What this table holds is the minimum direct gap, ionisation energy and electron affinity of 7 films that contain sodium. None of it is measured: every value comes from LDA calculations run in VASP 6.6.1. The geometries used here come from an earlier relaxation with r2SCAN.

\begin{tabular}{lrrrrr}
\hline
crystal & crystal structure & film & minimum direct gap (eV) & ionisation energy (eV) & electron affinity (eV) \\
\hline
Na5LiC6(010) & Imm2 & 6.1 Å & 3.437 & 4.9 & 1.49 \\
Na4ZnCdS4(001) & I222 & 21.8 Å & 1.938 & 5.0 & 3.10 \\
NaSbO3(11-20) & R-3 & 8.0 Å & 1.899 & 7.2 & 5.27 \\
Na2HfZnO4(010) & C2/m & 7.8 Å & 1.727 & 4.5 & 2.91 \\
Na2PdC2(11-20) & P-3m1 & 4.5 Å & 1.309 & 3.5 & 2.25 \\
Na2PtC2(11-20) & P-3m1 & 4.5 Å & 0.763 & 3.1 & 2.38 \\
Na3In2CoO6(010) & C2/m & 14.1 Å & 0.629 & 4.0 & 3.52 \\
\hline
\end{tabular}

Of all the crystals here, the minimum direct gap is largest for Na5LiC6(010) (3.437 eV) and smallest for Na3In2CoO6(010) (0.629 eV). There is a tendency here: where the minimum direct gap is larger, the ionisation energy is usually higher too. The tendency does not hold for every pair. Na5LiC6(010) has the larger minimum direct gap (3.437 eV against 1.899 eV for NaSbO3(11-20)), yet its ionisation energy of 4.9 eV is lower than that of NaSbO3(11-20), at 7.2 eV.